### Crystals that contain molybdenum: maximum zone-centre phonon frequency without LO shift, density and volume per atom

The table lists the maximum zone-centre phonon frequency without LO shift, density and volume per atom of 13 crystals that contain molybdenum. All values were calculated with PET-OMat-S in UPET 0.3.1.

```
crystal           max. phonon at Γ, no LO shift (cm⁻¹)  density (g/cm³)  volume per atom (Å³)
TiMoN2 (P-6m2)                                  627.51              7.2                 9.924
AgMo3 (P4/mmm)                                  241.76             10.0                16.467
Ti2Mo2CN (Imm2)                                 651.70              6.9                12.657
HfTi2MoO8 (P2)                                  777.73              5.4                12.755
Rh3Mo7 (P3m1)                                   250.97             10.6                15.377
Nb2Fe8WMo (P3m1)                                353.12             10.1                12.546
NbVMoO8 (Cm)                                    919.56              4.0                14.055
HfMo2Si2N5 (R3m)                                736.64              8.6                 9.605
WMoO5 (Pmma)                                    822.99              6.8                12.556
TiMoN2 (P4/mmm)                                 456.28              7.2                 9.857
WMoSO9 (P2/m)                                   883.64              4.7                13.505
WMo3 (P2_1/m)                                   281.44             12.1                16.247
Mo2SiGe3 (Amm2)                                 313.21              8.1                14.903
```

- The density and the maximum zone-centre phonon frequency without LO shift tend to move in opposite directions. A higher density mostly comes with a lower maximum zone-centre phonon frequency without LO shift.
- An exception appears with HfMo2Si2N5 and TiMoN2 (P4/mmm). Of the two, HfMo2Si2N5 has the higher density: 8.6 g/cm³ versus 7.2 g/cm³. Its maximum zone-centre phonon frequency without LO shift, however, is higher: 736.64 cm⁻¹ versus 456.28 cm⁻¹.
- Likewise, compare WMo3 with AgMo3. The density of WMo3 is 12.1 g/cm³, and that of AgMo3 is 10.0 g/cm³. The higher density belongs to WMo3. The maximum zone-centre phonon frequency without LO shift of WMo3 is nevertheless higher, with 281.44 cm⁻¹ against 241.76 cm⁻¹.
- The highest maximum zone-centre phonon frequency without LO shift in the table is that of NbVMoO8. The lowest is that of AgMo3.